Table of defect formation energy and maximum shift of a host atom for point defects in crystals that contain nitrogen

The defect formation energy and maximum shift of a host atom of 14 point defects in crystals that contain nitrogen are tabulated below. I obtained them from calculations with PBEsol, carried out in Quantum ESPRESSO.

```
crystal     crystal structure                                                                                     defect  defect formation energy (eV)  max. shift of a host atom (Å)
Zr3CN                     R32                                                           O interstitial, cell of 31 atoms                          -5.8                            2.4
In4AsN3                 P-43m                                                               In vacancy, cell of 31 atoms                           1.5                            2.2
Y2Sc3N5                  C2/m                                                          Sc interstitial, cell of 31 atoms                           5.0                            1.9
LiH2N                     I-4                                                                N vacancy, cell of 31 atoms                           3.2                            1.4
ZrN                 NiAs type                                                           B interstitial, cell of 37 atoms                           4.6                            0.4
Si5GeN8                   I-4                                        N vacancy (next to 1 Ge and 2 Si), cell of 27 atoms                           4.3                            0.3
GaInN2                   P3m1                                                          Ga interstitial, cell of 37 atoms                           5.3                            0.2
WMo3N4                  P-6m2                                                                W vacancy, cell of 31 atoms                           1.0                            0.2
BN                   wurtzite                      B vacancy, +1.5% biaxial strain in the (0001) plane, cell of 35 atoms                           8.0                            0.2
Hf2Ti2NbN5                 Cm                                                 Ti vacancy (site 2 of 2), cell of 29 atoms                           2.9                            0.1
ZrTiN2                  P-6m2                                                               Ti vacancy, cell of 35 atoms                           5.1                            0.1
Ti5CN4                   C2/m                                                  N vacancy (site 1 of 2), cell of 29 atoms                           2.8                            0.1
Ti2CN                  P4/mmm  Ti vacancy (next to 4 C and 2 N), +1% biaxial strain in the (001) plane, cell of 31 atoms                           6.9                            0.1
VMo3N4                  P-3m1                                                         Mo-on-V antisite, cell of 32 atoms                           1.5                            0.0
```

Knowing the defect formation energy of a crystal in this set tells me little about its maximum shift of a host atom. The defect formation energy ranges from -5.8 eV for the O interstitial in Zr3CN to 8.0 eV for the B vacancy in BN.

The defects are neutral, and their energies are for atoms exchanged with the pure elements.